Worked example: elastic constant C12, density and mean nearest-neighbour distance of crystals that contain chlorine

The table below lists the elastic constant C12, density and mean nearest-neighbour distance of 10 crystals that contain chlorine, all calculated with PBE in VASP 6.6.1.

| crystal | structure | C12 (GPa) | density (g/cm³) | mean nearest-neighbour distance (Å) |
|---|---|---|---|---|
| LiAg3Cl4 | P-43m | 25.93 | 3.79 | 2.486 |
| Cu4Br3Cl | Pm-3m | 49.21 | 5.75 | 2.673 |
| Rb3BrCl2 | P-6m2 | 9.99 | 2.86 | 3.388 |
| Pb2BrClF2 | P4mm | 34.36 | 7.03 | 2.761 |
| Na3LiCl4 | P-43m | 17.13 | 1.63 | 2.528 |
| YH2Cl | P6/mmm | 31.08 | 3.10 | 2.327 |
| LuH2Cl | P6/mmm | 34.71 | 5.67 | 2.261 |
| Li6BrClO2 | P4/mmm | 33.03 | 2.57 | 2.120 |
| Li6MnCl8 | Fm-3m | 19.57 | 2.27 | 2.559 |
| InAgPCl | P3m1 | 32.39 | 4.41 | 2.497 |

In most cases, the crystal with the higher density also has the higher elastic constant C12. LiAg3Cl4 and Li6BrClO2 go against this. The density is higher for LiAg3Cl4 (3.79 g/cm³) than for Li6BrClO2 (2.57 g/cm³), whereas the elastic constant C12 of LiAg3Cl4, 25.93 GPa, is lower than that of Li6BrClO2, 33.03 GPa. Rb3BrCl2 and Li6MnCl8 likewise do not follow the pattern, because Rb3BrCl2 combines the higher density (2.86 g/cm³ versus 2.27 g/cm³) with an elastic constant C12 that is lower (9.99 GPa versus 19.57 GPa). No crystal in the table exceeds Cu4Br3Cl in elastic constant C12 (49.21 GPa), and none falls below Rb3BrCl2 (9.99 GPa).